### Table of gap between filled and empty levels, maximum shift of a host atom, outward shift of the neighbours and defect formation energy for point defects in crystals that contain selenium

For 14 point defects in crystals that contain selenium, the gap between filled and empty levels, maximum shift of a host atom, outward shift of the neighbours and defect formation energy were computed with PBE+D3(BJ), using GPAW. The results are given in the table.

| crystal | crystal structure | defect | gap between filled and empty levels (eV) | max. shift of a host atom (Å) | mean outward shift of neighbours (Å) | defect formation energy (eV) |
|---|---|---|---|---|---|---|
| Ga2SeS | P-6m2 | Se-on-Ga antisite (next to 1 Ga and 3 S), cell of 32 atoms | 0.000 | 0.860 | 0.21 | 2.68 |
| Ga2TeSe | P-6m2 | Ga vacancy (next to 1 Ga and 3 Te), cell of 31 atoms | 0.000 | 0.859 | -0.50 | 1.71 |
| ZrHfSe4 | P-3m1 | Hf vacancy, +1.5% biaxial strain in the (0001) plane, cell of 23 atoms | 0.482 | 0.829 | 0.00 | 5.96 |
| Ga3InTeSe3 | P3m1 | Se-on-Ga antisite (site 2 of 3), +2% biaxial strain in the (0001) plane, cell of 32 atoms | 0.000 | 0.751 | 0.19 | 1.98 |
| MoSeS | P-6m2 | Se-on-Mo antisite (next to 6 Se), cell of 24 atoms | 0.000 | 0.461 | 0.19 | 5.37 |
| Bi4Se3 | R-3m | Bi vacancy (next to 3 Bi and 3 Se), +0.8% biaxial strain in the (0001) plane, cell of 27 atoms | 0.000 | 0.288 | -0.15 | 1.60 |
| W3MoSe4S4 | Pm | Se-on-W antisite (site 1 of 3), cell of 24 atoms | 0.024 | 0.149 | 0.07 | 5.51 |
| WMoSe4 | P-6m2 | Se vacancy (next to 3 W), +0.75% biaxial strain in the (0001) plane, cell of 23 atoms | 0.482 | 0.094 | -0.08 | 3.34 |
| GeSnSe3S | P3m1 | S-on-Sn antisite, cell of 24 atoms | 0.017 | 0.089 | -0.08 | 2.20 |
| WMo3Te2Se3S3 | Pm | Se vacancy (site 3 of 3), cell of 23 atoms | 0.000 | 0.050 | -0.03 | 3.19 |
| Mo4Se3S5 | Pm | Se-on-S antisite (site 1 of 5), cell of 24 atoms | 0.623 | 0.027 | 0.03 | 0.50 |
| Hf3Se5S | P3m1 | S-on-Se antisite (site 3 of 5), cell of 36 atoms | 0.300 | 0.027 | -0.03 | -0.56 |
| HfSeS | P3m1 | Se-on-S antisite, cell of 27 atoms | 0.494 | 0.023 | 0.02 | 0.58 |
| Mo2SeS3 | P3m1 | S-on-Se antisite, cell of 24 atoms | 0.718 | 0.020 | -0.02 | -0.56 |

The gap between filled and empty levels and the maximum shift of a host atom tend to move in opposite directions here: a larger gap between filled and empty levels usually comes with a smaller maximum shift of a host atom. The trend does not hold for the Hf vacancy in ZrHfSe4 and the Se vacancy in WMo3Te2Se3S3. The gap between filled and empty levels is 0.482 eV for the Hf vacancy in ZrHfSe4 and 0.000 eV for the Se vacancy in WMo3Te2Se3S3, while the maximum shift of a host atom is 0.829 Å and 0.050 Å respectively, so the maximum shift of a host atom of the Hf vacancy in ZrHfSe4 is larger. Looking at the maximum shift of a host atom column, the largest value is 0.860 Å for the Se-on-Ga antisite in Ga2SeS and the smallest is 0.020 Å for the S-on-Se antisite in Mo2SeS3.

Each defect is neutral, and its energy is taken relative to the pure elements with which atoms are exchanged.